Calculated defect formation energy and maximum gap near the Fermi level of gallium vacancies in crystals that contain sulfur

The table lists defect formation energy and maximum gap near the Fermi level for 7 gallium vacancies in crystals that contain sulfur. All values were calculated with PBE+D3(BJ) in Quantum ESPRESSO.

```
crystal,crystal structure,defect,defect formation energy (eV),max. gap near the Fermi level (eV)
Ga3InSe3S,P3m1,"Ga vacancy (next to 1 Ga and 3 Se), cell of 31 atoms",2.33,0.716
GaInSeS,P-6m2,"Ga vacancy, cell of 31 atoms",2.89,0.479
Ga3InS4,P3m1,"Ga vacancy (site 2 of 3), cell of 31 atoms",3.36,0.676
Ga8Se7S,P1,"Ga vacancy (site 1 of 8), cell of 31 atoms",2.24,0.815
Ga4SeS3,P3m1,"Ga vacancy (site 1 of 4), cell of 31 atoms",2.67,0.764
Ga2In2SeS3,P3m1,"Ga vacancy (site 1 of 2), +1.5% biaxial strain in the (0001) plane, cell of 31 atoms",2.86,0.329
GaInS2,R3m,"Ga vacancy, cell of 27 atoms",2.41,1.142
```

In general, the larger the maximum gap near the Fermi level, the lower the defect formation energy. An exception is the Ga vacancy in Ga3InS4. It has a larger maximum gap near the Fermi level than the Ga vacancy in Ga2In2SeS3 (0.676 eV and 0.329 eV), yet a higher defect formation energy (3.36 eV and 2.86 eV). The Ga vacancy in GaInS2 has the largest maximum gap near the Fermi level in the table, 1.142 eV. The Ga vacancy in Ga2In2SeS3 has the smallest maximum gap near the Fermi level, 0.329 eV.

Defect energies are for neutral defects. Atoms are taken from or given to the pure elements.